## A table of net spin moment per atom, formation energy and density for crystals of three elements

I calculated the net spin moment per atom, formation energy and density of 7 crystals of three elements with PBEsol, using the unnamed plane-wave code, and the values are collected below.

```
crystal    structure  net moment per atom (μB)  formation energy (eV/atom)  density (g/cm³)
Ca2Co2O5        Pbam                       0.5                     −1.8915            4.760
NiMoO4          Cmcm                       0.3                     −1.5481            4.939
Fe3Co2Pt3      P-4m2                       1.6                     −0.0877           14.223
Fe2RuSn3        Imma                       0.6                     −0.0785            8.757
Co2Ni2Pd        R-3m                       1.0                      0.0903            9.927
HoOs2Sn2      I4/mmm                       0.7                      0.1080           12.318
InFe3Ir4        Pmmm                       1.5                      0.1347           15.517
```

The formation energy ranges from −1.8915 eV/atom for Ca2Co2O5 to 0.1347 eV/atom for InFe3Ir4. Crystals with a higher formation energy mostly have a higher density as well. An exception to this tendency: Co2Ni2Pd has a formation energy of 0.0903 eV/atom, above the −0.0877 eV/atom of Fe3Co2Pt3, but its density (9.927 g/cm³) is lower than that of Fe3Co2Pt3 (14.223 g/cm³). Averaged over the 3 crystals that contain iron, the formation energy is −0.0105 eV/atom, against −0.8103 eV/atom for the rest.